Crystals of space group Pmm2, calculated longitudinal speed of sound, Debye temperature and volume per atom

Calculated values of longitudinal speed of sound, Debye temperature and volume per atom are given below for 12 crystals of space group Pmm2. All calculations used PBEsol and were run in the unnamed code.

```json
[
  {"crystal": "InAgTeSe", "longitudinal speed of sound (km/s)": 3.369, "elastic Debye temperature (K)": 164.9, "volume per atom (Å³)": 30.0},
  {"crystal": "AlIn3SbAsP2", "longitudinal speed of sound (km/s)": 4.527, "elastic Debye temperature (K)": 273.2, "volume per atom (Å³)": 26.8},
  {"crystal": "Al2In2SbAsP2", "longitudinal speed of sound (km/s)": 4.923, "elastic Debye temperature (K)": 304.2, "volume per atom (Å³)": 25.4},
  {"crystal": "HfTi2WSi4", "longitudinal speed of sound (km/s)": 5.739, "elastic Debye temperature (K)": 411.5, "volume per atom (Å³)": 15.3},
  {"crystal": "AgIrW2", "longitudinal speed of sound (km/s)": 5.067, "elastic Debye temperature (K)": 361.1, "volume per atom (Å³)": 15.2},
  {"crystal": "PtIrW2", "longitudinal speed of sound (km/s)": 5.374, "elastic Debye temperature (K)": 411.4, "volume per atom (Å³)": 14.9},
  {"crystal": "BaZr2SnO6", "longitudinal speed of sound (km/s)": 6.002, "elastic Debye temperature (K)": 442.7, "volume per atom (Å³)": 14.5},
  {"crystal": "NbV5CoRh", "longitudinal speed of sound (km/s)": 6.796, "elastic Debye temperature (K)": 512.7, "volume per atom (Å³)": 13.3},
  {"crystal": "HfTa2NbN4", "longitudinal speed of sound (km/s)": 6.806, "elastic Debye temperature (K)": 600.7, "volume per atom (Å³)": 10.9},
  {"crystal": "TiTa2NbN4", "longitudinal speed of sound (km/s)": 7.451, "elastic Debye temperature (K)": 668.3, "volume per atom (Å³)": 10.4},
  {"crystal": "TiNb3N4", "longitudinal speed of sound (km/s)": 8.721, "elastic Debye temperature (K)": 770.8, "volume per atom (Å³)": 10.2},
  {"crystal": "TaWMo2N4", "longitudinal speed of sound (km/s)": 7.180, "elastic Debye temperature (K)": 615.3, "volume per atom (Å³)": 10.1}
]
```

Broadly, Debye temperature and volume per atom move in opposite directions: where the Debye temperature is higher, the volume per atom is usually smaller. HfTi2WSi4 and AgIrW2 are an exception: the Debye temperature of HfTi2WSi4 is higher (411.5 K against 361.1 K), but its volume per atom of 15.3 Å³ is larger than that of AgIrW2 (15.2 Å³). At the top of the range for volume per atom is InAgTeSe, with 30.0 Å³. At the bottom is TaWMo2N4, with 10.1 Å³.